**Calculated Poisson's ratio, minimum optical phonon frequency and mean nearest-neighbour distance of crystals of space group P3m1 that contain sulfur**

Calculations with MACE-MPA-0 in MACE gave the Poisson's ratio, minimum optical phonon frequency and mean nearest-neighbour distance shown here. The set covers 9 crystals of space group P3m1 that contain sulfur.

| crystal | Poisson's ratio | min. optical phonon at Γ (cm⁻¹) | mean nearest-neighbour distance (Å) |
|---|---|---|---|
| Cd2Hg2TeS3 | 0.351 | 22.58 | 2.6282 |
| Cd2Hg2SeS3 | 0.366 | 20.00 | 2.6035 |
| Mg3HgSeS3 | 0.352 | 32.17 | 2.5102 |
| CaZnCdS3 | 0.428 | 28.19 | 2.4977 |
| ZnCdSeS | 0.334 | 44.75 | 2.4786 |
| LaGdSO2 | 0.281 | 97.82 | 2.4703 |
| Zn4TeS3 | 0.315 | 37.79 | 2.3842 |
| BeCdSeS | 0.325 | 90.27 | 2.3053 |
| ZnBe3Se2S2 | 0.274 | 66.22 | 2.1827 |

A higher minimum optical phonon frequency usually goes with a smaller mean nearest-neighbour distance in this table. Not all pairs follow the trend. LaGdSO2 has a higher minimum optical phonon frequency than ZnBe3Se2S2 (97.82 cm⁻¹ vs. 66.22 cm⁻¹). Its mean nearest-neighbour distance is larger, though: 2.4703 Å vs. 2.1827 Å. Of all entries, Cd2Hg2TeS3 shows the largest mean nearest-neighbour distance, 2.6282 Å. At the other end is ZnBe3Se2S2, with 2.1827 Å.

Not every crystal here is known to be makeable. Some exist only on paper. These calculations do not settle that question.